**Poisson's ratio, formation energy and shear modulus of crystals that contain sulfur**

For 17 crystals that contain sulfur, the Poisson's ratio, formation energy and shear modulus were calculated with SevenNet-l3i5+D3(BJ), using SevenNet. The values are given in the table below.

```
crystal      structure  Poisson's ratio  formation energy (eV/atom)  shear modulus (GPa)
SbAsTe2S          C2/m           0.3038                      −0.136                15.74
Ca4PdS6           R-3c           0.3140                      −1.650                24.46
LuNbS6              Pm           0.3054                      −1.128                17.43
GaInS2           P-6m2           0.3381                      −0.642                12.86
Be3Cd3Se5S        P3m1           0.3966                      −0.594                12.90
SiGeS4           P-4m2           0.2590                      −0.545                15.89
TiSnSe2S2         P3m1           0.3026                      −0.823                18.32
TiSiS4           P-4m2           0.2670                      −0.881                14.90
Ge3SnSe4S4          P1           0.2961                      −0.317                 8.33
HfSn2Se4S2          Cm           0.2694                      −0.752                17.27
TiPtSe2S2           Pm           0.3301                      −0.829                21.38
GaInS2             R3m           0.3493                      −0.631                10.19
Mo4Te3SeS4          Cm           0.3577                      −0.653                15.42
Sb6Te6Se2S          Cm           0.3421                      −0.180                16.25
In8Te3Se3S2         Pm           0.3190                      −0.424                10.24
Ga4Se3S             Pm           0.3065                      −0.602                15.09
Bi4Te2Se3S          Pm           0.2904                      −0.326                13.33
```

Be3Cd3Se5S is found to have the highest Poisson's ratio in the table (0.3966), while SiGeS4 has the lowest (0.2590). The values of the shear modulus and of the Poisson's ratio show no evident relation to each other in this table.